### Point defects in crystals that contain cadmium compared by maximum gap near the Fermi level and defect formation energy

The table collects PBEsol results from VASP for the maximum gap near the Fermi level and defect formation energy of 15 point defects in crystals that contain cadmium.

\begin{tabular}{lrrrr}
\hline
crystal & crystal structure & defect & max. gap near the Fermi level (eV) & defect formation energy (eV) \\
\hline
ZnCd3S4 & P-42m & S vacancy, −0.5\% biaxial strain in the (001) plane, cell of 31 atoms & 1.9 & 2.424 \\
CdHg3Se4 & P-42m & Cd interstitial, −0.5\% biaxial strain in the (001) plane, cell of 33 atoms & 0.3 & 0.894 \\
MgZn2CdS4 & P3m1 & Mg-on-S antisite (next to 1 Mg and 3 Zn), cell of 32 atoms & 1.1 & 4.467 \\
ZnCd2Te2S & P3m1 & Cd-on-Zn antisite, cell of 24 atoms & 0.2 & 0.119 \\
Cd3SeS2 & P3m1 & S vacancy (site 1 of 4), cell of 35 atoms & 0.7 & 2.735 \\
Cd2PCl & R3m & Cl vacancy, cell of 27 atoms & 0.4 & 2.329 \\
Zn3Cd3Te4Se2 & P3m1 & Te interstitial, cell of 37 atoms & 0.4 & 1.434 \\
RbCdF3 & cubic perovskite & Rb vacancy, cell of 39 atoms & 3.2 & 5.350 \\
MgCdSeS & Pmm2 & Cd vacancy, cell of 31 atoms & 1.3 & 3.692 \\
Cd3Se2S & Cm & S vacancy (site 2 of 2), cell of 23 atoms & 1.1 & 2.692 \\
CdHgSeS & R3m & Se vacancy, cell of 27 atoms & 1.0 & 1.474 \\
MgZnCdO3 & Cm & H interstitial, cell of 37 atoms & 0.7 & 0.527 \\
ZnAl3GaCdO8 & R3m & O vacancy (next to 3 Al and 1 Zn), cell of 27 atoms & 1.5 & 6.060 \\
CdZnS2 & P3m1 & S vacancy (next to 3 Cd and 1 Zn), cell of 35 atoms & 1.8 & 1.957 \\
ZnCdSeS & P3m1 & Cd-on-S antisite, cell of 36 atoms & 0.9 & 3.870 \\
\hline
\end{tabular}

A higher defect formation energy largely goes together with a larger maximum gap near the Fermi level, though not for every pair of crystals. The Cd-on-S antisite in ZnCdSeS departs from this trend: its defect formation energy is higher than that of the S vacancy in CdZnS2 (3.870 eV against 1.957 eV), yet its maximum gap near the Fermi level is smaller (0.9 eV against 1.8 eV). Of all crystals listed, the Rb vacancy in RbCdF3 shows the largest maximum gap near the Fermi level, at 3.2 eV, while the Cd-on-Zn antisite in ZnCd2Te2S shows the smallest, at 0.2 eV. Each defect is neutral, and its energy refers to exchange of atoms with the pure elements.